Table of formation energy and minimum direct gap: crystals of three elements

The table below lists the formation energy and minimum direct gap of 10 crystals of three elements, all calculated with PBEsol in Quantum ESPRESSO 7.5.

```
crystal   structure  formation energy (eV/atom)  minimum direct gap (eV)
Pb4SeS3          Pm                     -0.5423                    0.177
Sc2InN3      P4/mmm                     -1.3124                    0.281
Ga2In3P5      I-4m2                     -0.2642                    0.841
Zn2CdS3        Imm2                     -0.7506                    1.556
Hf2SiN4       I-42d                     -1.5360                    1.655
Ca2PBr         R-3m                     -1.6499                    1.705
Ca2PI          R-3m                     -1.5201                    1.758
ScGa5N6          Cm                     -0.7676                    2.158
PbBrF        P4/nmm                     -1.7422                    2.461
YScO3          C2/m                     -3.5571                    3.837
```

Of the crystals listed, Ga2In3P5 has the highest formation energy, at -0.2642 eV/atom, whilst YScO3 has the lowest, at -3.5571 eV/atom. By and large, the minimum direct gap falls as the formation energy rises. Crystals whose formation energy is higher tend to have a minimum direct gap that is smaller. Compare ScGa5N6 and Hf2SiN4. Although ScGa5N6 has the higher formation energy (-0.7676 eV/atom, with -1.5360 eV/atom for Hf2SiN4), its minimum direct gap is larger, at 2.158 eV against 1.655 eV. Zn2CdS3 and Sc2InN3 also break the pattern. Although Zn2CdS3 has a higher formation energy than Sc2InN3 (-0.7506 eV/atom and -1.3124 eV/atom respectively), its minimum direct gap is larger: 1.556 eV, compared with 0.281 eV.